All the values in the table below come from calculations, not measurements: r2SCAN-L in VASP 6.6.1 was used to work out the lattice parameter a and density of states near the Fermi level of 6 crystals of the CsCl type.

```
crystal   a (Å)  DOS within 0.2 eV of the Fermi level (states/eV per atom)
CdO      2.9139                                                       0.36
AlRu     2.9922                                                       0.80
TiPt     3.1736                                                       1.42
PtRu     3.1123                                                       1.46
NbPt     3.2470                                                       1.56
AgRu     3.1492                                                       1.68
```

- There is a tendency here: the higher the density of states near the Fermi level, the larger the lattice parameter a. It does not hold for every pair.
- Not every pair follows this. The lattice parameter a of PtRu (3.1123 Å) is smaller than that of TiPt (3.1736 Å), even though PtRu has a higher density of states near the Fermi level, 1.46 states/eV per atom against 1.42 states/eV per atom.
- The density of states near the Fermi level ranges from 0.36 states/eV per atom for CdO up to 1.68 states/eV per atom for AgRu.